Crystals of space group P4/mmm: elastic constant C11, longitudinal speed of sound and mean nearest-neighbour distance

Each row of the table is one of 7 crystals of space group P4/mmm, and the columns give the elastic constant C11, longitudinal speed of sound and mean nearest-neighbour distance. These numbers were not measured but calculated, with PBEsol in GPAW.

| crystal | C11 (GPa) | longitudinal speed of sound (km/s) | mean nearest-neighbour distance (Å) |
|---|---|---|---|
| BaPbBi2 | 58 | 2.6 | 3.57 |
| Pb2SbF | 101 | 3.0 | 2.71 |
| NiIr | 509 | 5.5 | 2.57 |
| TaAl2Cu | 257 | 5.7 | 2.73 |
| Ba2ZrHfO6 | 337 | 6.5 | 2.26 |
| NbAlCo2 | 335 | 6.6 | 2.50 |
| NaLiH2 | 67 | 7.5 | 2.22 |

As a rule, crystals with a larger mean nearest-neighbour distance have a lower longitudinal speed of sound, though the rule does not hold in every case. We can see an exception when we compare TaAl2Cu with Pb2SbF. TaAl2Cu has the larger mean nearest-neighbour distance (2.73 Å against 2.71 Å), and yet its longitudinal speed of sound of 5.7 km/s is higher than the 3.0 km/s of Pb2SbF. Pb2SbF and TaAl2Cu have nearly the same mean nearest-neighbour distance, 2.71 Å and 2.73 Å, but their longitudinal speed of sound differs clearly: 3.0 km/s against 5.7 km/s.